### Minimum direct gap, electron affinity and layer spacing calculated for sheets that contain iodine

Below are the calculated minimum direct gap, electron affinity and layer spacing of 7 sheets that contain iodine. All values come from rVV10 calculations in the unnamed plane-wave code.

```json
[
  {"crystal": "ThTe2I2", "form": "3 layers", "minimum direct gap (eV)": 0.8, "electron affinity (eV)": 4.741, "layer spacing (Å)": 7.200},
  {"crystal": "ZnI2", "form": "2 layers", "minimum direct gap (eV)": 2.2, "electron affinity (eV)": 3.770, "layer spacing (Å)": 6.239},
  {"crystal": "GePbI2Br2", "form": "3 layers", "minimum direct gap (eV)": 1.9, "electron affinity (eV)": 4.479, "layer spacing (Å)": 6.640},
  {"crystal": "InBiI2Br4", "form": "3 layers", "minimum direct gap (eV)": 2.0, "electron affinity (eV)": 4.781, "layer spacing (Å)": 6.561},
  {"crystal": "GeSnI2Br2", "form": "2 layers", "minimum direct gap (eV)": 1.9, "electron affinity (eV)": 4.426, "layer spacing (Å)": 6.662},
  {"crystal": "MgI2", "form": "2 layers", "minimum direct gap (eV)": 3.6, "electron affinity (eV)": 3.034, "layer spacing (Å)": 6.836},
  {"crystal": "Ge3SnI8", "form": "2 layers", "minimum direct gap (eV)": 2.0, "electron affinity (eV)": 4.076, "layer spacing (Å)": 6.963}
]
```

In this set, ThTe2I2 has the smallest minimum direct gap, 0.8 eV, and MgI2 the largest, 3.6 eV. The minimum direct gap and the electron affinity tend to run in opposite directions: a larger minimum direct gap usually comes with a smaller electron affinity. InBiI2Br4 and GePbI2Br2 run against this tendency. The minimum direct gap is 2.0 eV for InBiI2Br4 and 1.9 eV for GePbI2Br2, but the electron affinity of InBiI2Br4, 4.781 eV, is larger than that of GePbI2Br2, 4.479 eV.